**Volume per atom, density and maximum zone-centre phonon frequency without LO shift of crystals of space group P4/nmm that contain indium**

The volume per atom, density and maximum zone-centre phonon frequency without LO shift shown here for 8 crystals of space group P4/nmm that contain indium are calculated values. The unnamed code was used, with PBEsol as the method.

| crystal | volume per atom (Å³) | density (g/cm³) | max. phonon at Γ, no LO shift (cm⁻¹) |
|---|---|---|---|
| YInPt2Bi | 22.9 | 11.653 | 220.29 |
| YInPt2P | 19.1 | 10.848 | 348.74 |
| YInPt2Sb | 22.0 | 10.804 | 210.02 |
| ThInTe | 28.4 | 9.235 | 153.15 |
| MnInGe | 16.8 | 7.963 | 244.85 |
| InAgSe2 | 21.9 | 7.222 | 182.66 |
| ZnInSb | 24.0 | 6.959 | 170.35 |
| BaIn2 | 33.2 | 6.121 | 128.71 |

For BaIn2, a volume per atom of 33.2 Å³ is calculated, which is the largest in the table. The smallest volume per atom is that of MnInGe, 16.8 Å³. In general, the volume per atom is smaller where the maximum zone-centre phonon frequency without LO shift is higher. An exception is found for YInPt2Bi and InAgSe2: the maximum zone-centre phonon frequency without LO shift of YInPt2Bi is higher (220.29 cm⁻¹ against 182.66 cm⁻¹), yet its volume per atom is larger (22.9 Å³ against 21.9 Å³).